# Debye temperature, formation energy, Young's modulus and elastic constant C11 of crystals that contain gold

The table lists Debye temperature, formation energy, Young's modulus and elastic constant C11 for 12 crystals that contain gold. We compute every value with HSE06, running the unnamed code.

| crystal | structure | elastic Debye temperature (K) | formation energy (eV/atom) | Young's modulus (GPa) | C11 (GPa) |
|---|---|---|---|---|---|
| AlGaAu2O4 | R-3m | 391.7 | -1.553 | 186.56 | 289.82 |
| Au4W | I4/m | 180.0 | 0.519 | 100.88 | 239.18 |
| InNi2Au | P4/mmm | 312.3 | -0.117 | 169.71 | 231.34 |
| ScAuO2 | R-3m | 337.9 | -2.334 | 130.56 | 217.67 |
| InAuPd2 | P4/mmm | 270.6 | -0.587 | 149.13 | 201.28 |
| Au3N | ReO3 type | 184.1 | 0.868 | 77.13 | 188.76 |
| InNiAuSn | P3m1 | 219.9 | -0.224 | 88.05 | 129.25 |
| Y3Zn2Au | P4/mmm | 266.9 | -0.571 | 95.33 | 104.29 |
| Ca2AuBrO2 | R-3m | 260.3 | -2.119 | 63.89 | 99.44 |
| InAuSn | half-Heusler | 158.7 | -0.175 | 50.44 | 94.07 |
| AuPb | NiAs type | 125.8 | -0.076 | 44.28 | 77.22 |
| Zn2AlAuTe4 | I-42m | 209.8 | -0.513 | 60.23 | 70.85 |

The table shows a clear tendency. Crystals whose Debye temperature is higher mostly have a Young's modulus that is higher too. Take Ca2AuBrO2 and Au4W. The Debye temperature of Ca2AuBrO2 is higher, 260.3 K against 180.0 K, but its Young's modulus, 63.89 GPa, is lower than that of Au4W, 100.88 GPa.

If we scan the Debye temperature column, AlGaAu2O4 comes out on top and AuPb ends up at the bottom. Group the 3 crystals that contain oxygen together, and their mean Debye temperature comes to 330.0 K. The rest come to 214.2 K.